The following table gives calculated values for the formation energy, density and volume per atom of 11 crystals of space group I4/mmm that contain platinum. All values come from PET-OMat-S calculations performed in UPET.

| crystal | formation energy (eV/atom) | density (g/cm³) | volume per atom (Å³) |
|---|---|---|---|
| Pt5B | -0.029 | 18.643 | 14.6 |
| CuPt3 | -0.088 | 18.246 | 14.8 |
| Pt3Sb | -0.180 | 17.084 | 17.2 |
| Mn2Fe2Ni3Pt9 | -0.278 | 15.803 | 14.1 |
| Pd5Pt3 | -0.045 | 15.115 | 15.3 |
| FeNi4Pt3 | -0.124 | 14.078 | 12.9 |
| FeCo4Pt3 | -0.088 | 14.026 | 13.0 |
| LaPt2B2C | -0.676 | 11.455 | 13.6 |
| MnCoNi4Pt2Mo8 | -0.067 | 11.417 | 13.7 |
| Cu8Pt | -0.063 | 10.558 | 12.3 |
| Co2NiPtSi8 | -0.442 | 6.020 | 13.7 |

A higher density is usually accompanied by a larger volume per atom in this table. Not every crystal fits. FeNi4Pt3 has a higher density than Co2NiPtSi8 (14.078 g/cm³ against 6.020 g/cm³), but a smaller volume per atom (12.9 Å³ against 13.7 Å³). Similarly, whereas Pt5B has a higher density than Pt3Sb (18.643 g/cm³ and 17.084 g/cm³ respectively), the volume per atom of Pt5B is smaller than that of Pt3Sb, with values of 14.6 Å³ and 17.2 Å³. The density follows directly from two quantities: the mean atomic mass and the volume per atom. Their quotient, in u per Å³, becomes a density in g/cm³ when multiplied by 1.6605.